### Crystals of space group Pbca, calculated density and lattice parameter a

Unnamed-code calculations with rVV10 provided the density and lattice parameter a of the 6 crystals of space group Pbca in the table. Values of the mean atomic mass were not calculated but follow from the composition stated in the formula.

| crystal | density (g/cm³) | a (Å) | mean atomic mass (u) |
|---|---|---|---|
| PdTe2 | 7.75 | 6.757 | 120.5 |
| PdSe2 | 6.90 | 6.305 | 88.1 |
| AuF2 | 8.24 | 5.251 | 78.3 |
| PdS2 | 4.77 | 5.594 | 56.8 |
| AgF2 | 5.67 | 5.283 | 48.6 |
| CuF2 | 5.00 | 4.733 | 33.8 |

The table shows a tendency for the mean atomic mass to rise with the lattice parameter a. Although PdS2 has a larger lattice parameter a than AuF2 (5.594 Å and 5.251 Å), its mean atomic mass of 56.8 u is lower than the 78.3 u of AuF2.